# Calculated minimum direct gaps of crystals of space group R-3 that contain oxygen

The table lists the minimum direct gaps of 11 crystals of space group R-3 that contain oxygen, which we calculate with LDA (VWN) in FLEUR. We take the crystal structures as relaxed with PBEsol and do not relax them again. The formula fixes the mean atomic mass, so this column is not a calculated result.

| crystal | mean atomic mass (u) | minimum direct gap (eV) |
|---|---|---|
| Al2O3 | 20.39 | 5.854 |
| MgHfB2O6 | 32.04 | 5.000 |
| Li2NbBiO6 | 41.18 | 1.738 |
| CaSnO3 | 41.36 | 3.325 |
| GeSn3O8 | 46.40 | 0.883 |
| GaInO3 | 46.51 | 1.846 |
| CrIn6O12 | 49.10 | 1.011 |
| In6TeO12 | 53.08 | 1.101 |
| In6WO12 | 56.04 | 2.073 |
| Hf3GeO8 | 61.34 | 4.000 |
| Ba2BiSbO6 | 70.14 | 2.681 |

The minimum direct gap is largest for Al2O3, at 5.854 eV, and smallest for GeSn3O8, at 0.883 eV. In this table the mean atomic mass and the minimum direct gap show no clear relation. Grouping the 4 crystals that contain indium gives a mean minimum direct gap of 1.508 eV. Outside this group the mean is 3.354 eV.

The protocol does not test whether every crystal here can be made. Some are known only from calculations.